# Crystals of space group P-31m that contain carbon: density of states near the Fermi level and lattice parameter a

Here we give the density of states near the Fermi level and lattice parameter a of 7 crystals of space group P-31m that contain carbon. The values come from HSE06 calculations in the unnamed plane-wave code. Unlike the other columns, the mean atomic mass follows directly from the formula.

```
crystal	mean atomic mass (u)	DOS within 0.2 eV of the Fermi level (states/eV per atom)	a (Å)
Nb2C	65.94	0.324	5.40
Ta2C	124.64	0.257	5.39
Ta6CN2	125.08	0.259	5.32
Nb6CN2	66.38	0.273	5.31
W2C	126.56	0.435	5.20
Mo2C	67.97	0.490	5.18
V6CN2	38.41	0.339	4.89
```

Crystals with a larger lattice parameter a mostly have a lower density of states near the Fermi level. There are exceptions. Ta6CN2 and Nb2C are a counterexample. With 5.40 Å against 5.32 Å, Nb2C has the larger lattice parameter a. But its density of states near the Fermi level is higher: 0.324 states/eV per atom, against 0.259 states/eV per atom for Ta6CN2.